Computed density, formation energy, volume per atom and maximum atomic spin moment of selected crystals of space group R32

Calculations with PBE in GPAW supplied the density, formation energy, volume per atom and maximum atomic spin moment shown below for 10 crystals of space group R32.

| crystal | density (g/cm³) | formation energy (eV/atom) | volume per atom (Å³) | max. spin moment of an atom (μB) |
|---|---|---|---|---|
| Nb3V3Ga2 | 7.587 | −0.149 | 15.6 | 0.22 |
| TiCo5 | 8.275 | −0.111 | 11.5 | 1.33 |
| CaHfRu2O6 | 7.639 | −1.827 | 11.2 | 0.74 |
| ScCrO3 | 4.424 | −2.695 | 10.9 | 2.68 |
| LaCr2BO6 | 5.394 | −2.093 | 10.8 | 2.57 |
| LaCo2BO6 | 5.713 | −1.578 | 10.6 | 1.97 |
| TiCrO3 | 4.833 | −2.393 | 10.2 | 2.35 |
| VFeO3 | 5.062 | −1.731 | 10.2 | 3.51 |
| VCrO3 | 4.941 | −2.042 | 10.1 | 2.80 |
| FeNiO3 | 5.772 | −0.987 | 9.4 | 2.07 |

Of the crystals listed, VFeO3 has the largest maximum atomic spin moment, at 3.51 μB, and Nb3V3Ga2 the smallest, at 0.22 μB. There is a general tendency for the maximum atomic spin moment to be smaller in crystals with a higher density. Compared with Nb3V3Ga2, TiCo5 has the higher density (8.275 g/cm³ against 7.587 g/cm³) and yet the larger maximum atomic spin moment (1.33 μB against 0.22 μB). Another exception concerns VFeO3 and ScCrO3. Of the two, VFeO3 has the higher density, 5.062 g/cm³ as opposed to 4.424 g/cm³, whereas its maximum atomic spin moment is larger: 3.51 μB for VFeO3 and 2.68 μB for ScCrO3. Among the entries, 4 crystals contain chromium. Their mean maximum atomic spin moment is 2.60 μB, while that of the others is 1.64 μB.